Using SIESTA with revPBE, we calculated the density, formation energy and mean nearest-neighbour distance of 6 crystals that contain zirconium. The results are tabulated here.

| crystal | density (g/cm³) | formation energy (eV/atom) | mean nearest-neighbour distance (Å) |
|---|---|---|---|
| ZrSi5Ge5C (Cm) | 3.997 | 0.09 | 2.29 |
| ZrTi2NiSi4 (Pm) | 4.671 | -0.53 | 2.45 |
| ZrTi2PdSi4 (Pm) | 5.177 | -0.59 | 2.50 |
| ZrTi3Si2Ge2 (Pm) | 5.424 | -0.67 | 2.57 |
| ZrTi2PtSi4 (Pm) | 6.315 | -0.60 | 2.50 |
| ZrTaSi4 (Amm2) | 6.601 | -0.43 | 2.57 |

The data show a tendency for density to be higher where mean nearest-neighbour distance is larger. For ZrTi3Si2Ge2 and ZrTi2PtSi4, the trend is reversed: 2.57 Å against 2.50 Å in mean nearest-neighbour distance, but 5.424 g/cm³ against 6.315 g/cm³ in density, so the density of ZrTi3Si2Ge2 is lower. With 6.601 g/cm³, the density of ZrTaSi4 is the highest in the set. At the other end, ZrSi5Ge5C has 3.997 g/cm³. Replacing one element by its heavier group neighbour raises density each time: ZrTi2NiSi4 4.671 g/cm³, ZrTi2PdSi4 5.177 g/cm³, ZrTi2PtSi4 6.315 g/cm³. Whether each of these crystals can be synthesised is not settled by such calculations. Some of them exist only on paper.